# Computed density and band gap of crystals that contain calcium

For 16 crystals that contain calcium, density and band gap were computed with PBEsol, using Quantum ESPRESSO 7.5, and are collected below. The mean atomic mass follows from the formula alone and is not an output of the runs.

| crystal | density (g/cm³) | mean atomic mass (u) | band gap (eV) |
|---|---|---|---|
| CaAg3Pt2 (P6/mmm) | 11.01 | 125.6 | 0.0 |
| CaTa2O6 (P4_2/mnm) | 7.35 | 55.3 | 2.7 |
| CaTi2PbO6 (Pmm2) | 5.75 | 43.9 | 2.4 |
| CaLi2PbO4 (I-42m) | 5.52 | 40.6 | 1.6 |
| CaMoO3 (I4/mcm) | 5.24 | 36.8 | 0.0 |
| CaZnO2 (I4_1/amd) | 4.89 | 34.4 | 2.5 |
| Ba2CaWS6 (I4/m) | 4.74 | 69.1 | 0.3 |
| CaSnSO2 (P4/mmm) | 4.49 | 44.6 | 0.0 |
| Ca2MgSO6 (Fm-3m) | 3.92 | 23.3 | 2.9 |
| Ca2TeS (R-3m) | 3.76 | 60.0 | 1.1 |
| SrCaPBr (P4/mmm) | 3.61 | 59.6 | 0.0 |
| CaZn3S4 (P3m1) | 3.53 | 45.6 | 1.9 |
| CaMgO4 (P2_1/c) | 3.22 | 21.4 | 3.5 |
| Ca2SiSnP4 (I-4) | 3.14 | 43.9 | 1.2 |
| Ca3La (Cu3Au type) | 2.73 | 64.8 | 0.0 |
| CaCO3 (Pnma) | 2.70 | 20.0 | 4.7 |

For this set, mean atomic mass shows no obvious dependence on density. With almost equal density, 2.73 g/cm³ for Ca3La and 2.70 g/cm³ for CaCO3, the two still end up far apart in mean atomic mass, at 64.8 u and 20.0 u.